Below are volume per atom and formation energy for 12 crystals that contain silicon. These are calculated values, obtained with optB88-vdW in CP2K.

```
crystal       structure  volume per atom (Å³)  formation energy (eV/atom)
Hf2Si3C5            R3m                 12.69                      0.3379
HfTiSi2Ge2           C2                 16.63                     -0.3337
Nb2Mo2Si5Ge3       Amm2                 15.22                     -0.1485
WSi2             I4/mmm                 13.79                     -0.1651
Si4GeC3           P-43m                 12.93                      0.1917
Ta3Nb2Si2C3        Imm2                 13.58                     -0.1643
Si5GeN8              Pm                 10.93                     -1.0514
Si7Sn             P-43m                 22.12                      0.0940
HfSiC2              R3m                 13.12                     -0.1555
SiS2               Ibam                 24.40                     -0.7793
Si3GeSn2C4          R3m                 15.22                      0.2980
SiGe               Pmm2                 22.09                      0.0285
```

Of all crystals listed, SiS2 has the largest volume per atom (24.40 Å³) and Si5GeN8 the smallest (10.93 Å³). The formation energy does not follow the volume per atom in any clear way in these data. The 5 crystals that contain carbon have a mean volume per atom of 13.51 Å³. The others have a mean of 17.88 Å³.